Shown below are 7 crystals of space group Fm-3m with their net spin moment per atom and band gap. All values were calculated with rSCAN using VASP. Before these calculations, the structures were relaxed with a different method, r2SCAN.

| crystal | net moment per atom (μB) | band gap (eV) |
|---|---|---|
| MnNi6Sn | 0.8 | 0.00 |
| Rb2NaCoF6 | 0.4 | 0.00 |
| Ni7Sb | 0.4 | 0.00 |
| TiVF6 | 0.0 | 0.49 |
| ZrVF6 | 0.0 | 1.73 |
| Sr2NiWO6 | 0.2 | 2.40 |
| HfVF6 | 0.0 | 2.49 |

There is a tendency for the band gap to be smaller where the net spin moment per atom is larger. The trend does not hold everywhere. Compared with TiVF6, Sr2NiWO6 has a larger net spin moment per atom (0.2 μB against 0.0 μB), but its band gap is larger (2.40 eV against 0.49 eV).